We calculated the density of states near the Fermi level and defect formation energy for 12 point defects in crystals that contain palladium using PBEsol in GPAW 26.7.0, and the results are gathered in the table.

\begin{tabular}{lrrrr}
\hline
crystal & crystal structure & defect & DOS within 0.4 eV of the Fermi level (states/eV per atom) & defect formation energy (eV) \\
\hline
Al2Ga2PdGe & R3m & Ge-on-Pd antisite, cell of 24 atoms & 0.32 & 2.297 \\
Cu2AgPd & P4/mmm & Cu-on-Ag antisite, cell of 32 atoms & 0.32 & -0.091 \\
LiPd & WC type & Pd vacancy, cell of 35 atoms & 0.33 & 1.107 \\
Mg3Cu8Pd & P-4m2 & Mg vacancy (next to 12 Cu, 2 Mg and 2 Pd), cell of 23 atoms & 0.35 & 2.308 \\
AuPd3Sn2 & P-3m1 & Pd vacancy (14-fold site), cell of 35 atoms & 0.37 & 0.763 \\
PdPtSi & I-4m2 & Pt-on-Si antisite, cell of 24 atoms & 0.41 & 3.334 \\
PdSbSe & P2\_13 & C interstitial, cell of 25 atoms & 0.43 & 4.201 \\
Ca2Pd3Ge & R-3m & Ca-on-Ge antisite, cell of 24 atoms & 0.44 & 2.551 \\
SrPd2 & cubic Laves & H interstitial, cell of 25 atoms & 0.45 & -0.135 \\
Pd3Bi2S2 & R-3m & Bi-on-Pd antisite, cell of 28 atoms & 0.45 & 1.987 \\
CoPdO2 & R-3m & Co vacancy, cell of 27 atoms & 0.54 & 2.856 \\
PdSe2 & Pa-3 & Pd vacancy, cell of 23 atoms & 0.57 & 0.849 \\
\hline
\end{tabular}

Knowing the defect formation energy of a crystal here tells you little about its density of states near the Fermi level, because the two do not track each other in any clear way.

The defects are neutral, and their energies are for atoms exchanged with the pure elements.